**Table of shear modulus and Poisson's ratio: crystals that contain nitrogen**

We calculated the shear modulus and Poisson's ratio of 17 crystals that contain nitrogen with PBE in CP2K and give the results in the table.

| crystal | structure | shear modulus (GPa) | Poisson's ratio |
|---|---|---|---|
| Co2NCl | P-4m2 | 27.79 | 0.3770 |
| LaN | rock salt | 70.89 | 0.2575 |
| Al3RhN | Pm-3m | 43.37 | 0.3780 |
| YN | rock salt | 119.68 | 0.2010 |
| Al2GaInN4 | P-4m2 | 91.22 | 0.2668 |
| Ca3BiN | Pm-3m | 46.99 | 0.1641 |
| Al2PN | R-3m | 44.36 | 0.3569 |
| WN2 | P-6m2 | 233.17 | 0.2289 |
| Ti2N2O | Cmc2_1 | 28.70 | 0.3716 |
| MgGeN2 | R3m | 65.23 | 0.2759 |
| TaNbCN | P4/mmm | 183.54 | 0.2589 |
| ZrSiCN | P4/mmm | 149.84 | 0.2084 |
| Ti4C3N | Pm-3m | 194.40 | 0.2015 |
| Sn3N4 | I-43d | 44.98 | 0.2692 |
| Zr3InN4 | Pm-3m | 103.66 | 0.2883 |
| HfNbN2 | P-6m2 | 170.10 | 0.2405 |
| TiGa3N4 | Pm-3m | 104.39 | 0.2807 |

Sorting by Poisson's ratio roughly sorts by shear modulus as well, but in the opposite direction. TaNbCN and Ca3BiN go the other way. Although the Poisson's ratio of TaNbCN is higher (0.2589 versus 0.1641), its shear modulus of 183.54 GPa is higher than the 46.99 GPa found for Ca3BiN. LaN and TaNbCN have nearly the same Poisson's ratio, 0.2575 and 0.2589, yet their shear moduli clearly differ: 70.89 GPa and 183.54 GPa. The shear modulus ranges from 27.79 GPa for Co2NCl up to 233.17 GPa for WN2. Split by whether they contain carbon, the crystals give mean shear moduli of 175.93 GPa (the 3 that do) and 85.32 GPa (the rest).